### Formation energy, Drude plasma energy and lattice parameter a of crystals with the Heusler structure

This entry holds the formation energy, Drude plasma energy and lattice parameter a of 7 crystals with the Heusler structure, as calculated with PBEsol in VASP 6.6.1.

| crystal | formation energy (eV/atom) | Drude plasma energy (eV) | a (Å) |
|---|---|---|---|
| BeCo2Si | -0.68 | 4.52 | 5.3065 |
| BeGaCo2 | -0.33 | 5.37 | 5.4420 |
| MnGaCo2 | -0.25 | 2.16 | 5.6328 |
| Al2CoCu | -0.39 | 6.21 | 5.7755 |
| AlCu2Ag | -0.09 | 9.14 | 5.9991 |
| AlRuMo2 | 0.17 | 5.54 | 6.1668 |
| LiAg2Sn | -0.26 | 7.10 | 6.5480 |

AlCu2Ag has the highest Drude plasma energy here, at 9.14 eV, and MnGaCo2 the lowest, at 2.16 eV. There is a tendency for Drude plasma energy and lattice parameter a to go up together, with some exceptions. BeCo2Si and MnGaCo2 go against this tendency. BeCo2Si has the higher Drude plasma energy (4.52 eV against 2.16 eV), yet its lattice parameter a is smaller (5.3065 Å against 5.6328 Å). The mean Drude plasma energy is 4.56 eV for the 4 crystals that contain cobalt and 7.26 eV for the rest.